Listed below are 19 crystals that contain nickel together with their densities of states near the Fermi level, as calculated in Elk 10.4.9 at the PBE level. The mean atomic mass in the table is not a calculated result. It follows directly from the chemical formula.

\begin{tabular}{lrrr}
\hline
crystal & structure & mean atomic mass (u) & DOS within 0.2 eV of the Fermi level (states/eV per atom) \\
\hline
Co2NiSi6 & P-3m1 & 38 & 0.24 \\
Al3Ni2 & P-3m1 & 40 & 0.27 \\
ZnNiCu2 & P4/mmm & 63 & 0.29 \\
NiGe & Pnma & 66 & 0.30 \\
NiPtSiGe & Pmn2\_1 & 89 & 0.31 \\
AlNiPtAs & Pmn2\_1 & 89 & 0.32 \\
NiPdSi & half-Heusler & 64 & 0.61 \\
HfNi2 & cubic Laves & 99 & 0.61 \\
Ni3Ag2Sn2 & C2/m & 90 & 0.64 \\
Ni3C & R-3c & 47 & 0.67 \\
NiPdAs & P-62m & 80 & 0.68 \\
VNi2 & I4/mmm & 56 & 0.75 \\
Mn6NiIr & P-6m2 & 73 & 0.84 \\
V6FeNi & Pm-3 & 53 & 0.87 \\
NiIrSi & half-Heusler & 93 & 0.88 \\
NiCu3Ru & I4mm & 70 & 1.03 \\
V6CoNi & Pm-3 & 53 & 1.09 \\
ZrNi & CsCl type & 75 & 1.16 \\
V6NiCu & Pm-3 & 53 & 1.47 \\
\hline
\end{tabular}

Sorting the crystals by mean atomic mass does not bring any clear order to the density of states near the Fermi level. For the density of states near the Fermi level, the extremes are V6NiCu (1.47 states/eV per atom) and Co2NiSi6 (0.24 states/eV per atom), the former being the highest and the latter the lowest.